None of the numbers below were measured. The substitution energy and distance to the site's neighbours of these 11 nickel-doped crystals were calculated with PET-OMat-S in UPET.

\begin{tabular}{lrrrr}
\hline
crystal & crystal structure & defect & substitution energy (eV) & mean distance to neighbours (Å) \\
\hline
Na3AuS2 & R-3c & Ni-doped, cell of 24 atoms & 1.0 & 2.114 \\
FePd3 & Cu3Au type & Ni-doped, cell of 32 atoms & 0.5 & 2.750 \\
Ge & P6\_3/mmc & Ni-doped, cell of 48 atoms & 1.2 & 2.310 \\
InPd3 & I4/mmm & Ni-doped, cell of 32 atoms & 0.6 & 2.813 \\
Mn3PdTe4 & C2/m & Ni-doped, cell of 32 atoms & 0.0 & 2.792 \\
AuPd & R-3m & Ni-doped, +1\% biaxial strain in the (0001) plane, cell of 32 atoms & 0.5 & 2.815 \\
Pd & fcc & Ni-doped, cell of 27 atoms & 0.1 & 2.749 \\
CoRh & R-3m & Ni-doped, cell of 32 atoms & -0.1 & 2.627 \\
FeSi & CsCl type & Ni-doped, cell of 32 atoms & 0.8 & 2.411 \\
CoSi2 & I4/mmm & Ni-doped, −0.8\% biaxial strain in the (001) plane, cell of 24 atoms & 0.7 & 2.313 \\
Li2S & antifluorite & Ni-doped, cell of 48 atoms & 2.7 & 2.396 \\
\hline
\end{tabular}

Here distance to the site's neighbours and substitution energy pull in opposite directions. Where the distance to the site's neighbours is larger, the substitution energy is usually lower. Compare Ni-doped InPd3 with Ni-doped CoRh. Ni-doped InPd3 has a larger distance to the site's neighbours, 2.813 Å against 2.627 Å, and still its substitution energy, at 0.6 eV, is higher than that of Ni-doped CoRh, at −0.1 eV. No crystal in the table exceeds the substitution energy of Ni-doped Li2S, at 2.7 eV, and none falls below that of Ni-doped CoRh, at −0.1 eV.

These are neutral defects, and any atom added or removed is exchanged with its pure element.